The table lists the volume per atom and shear modulus of 8 crystals that contain tellurium. All values were calculated with Stillinger-Weber in LAMMPS 22 Jul 2025.

```
crystal,volume per atom (Å³),shear modulus (GPa)
Zn6Te2Se3S (C2),24.22,33.03
ZnCd7TeSe3S4 (Pm),26.32,34.48
Zn12Te10SeS (P1),27.08,24.61
Cd6TeSe2S3 (P3m1),27.14,32.18
Hg5TeSe2S2 (C222),27.89,19.31
Zn3Cd3Te4SeS (P1),28.44,25.53
Hg4Te2SeS (Aem2),29.91,17.06
ZnCd2Te3 (Pm),32.00,20.38
```

The volume per atom tends to fall as the shear modulus rises. It is mostly smaller where the shear modulus is higher. ZnCd7TeSe3S4 and Zn6Te2Se3S break the tendency. With 34.48 GPa, the shear modulus of ZnCd7TeSe3S4 is higher than the 33.03 GPa of Zn6Te2Se3S. Its volume per atom, 26.32 Å³, is larger than the 24.22 Å³ of Zn6Te2Se3S. ZnCd7TeSe3S4 has the highest shear modulus in the table, at 34.48 GPa. Hg4Te2SeS has the lowest, at 17.06 GPa.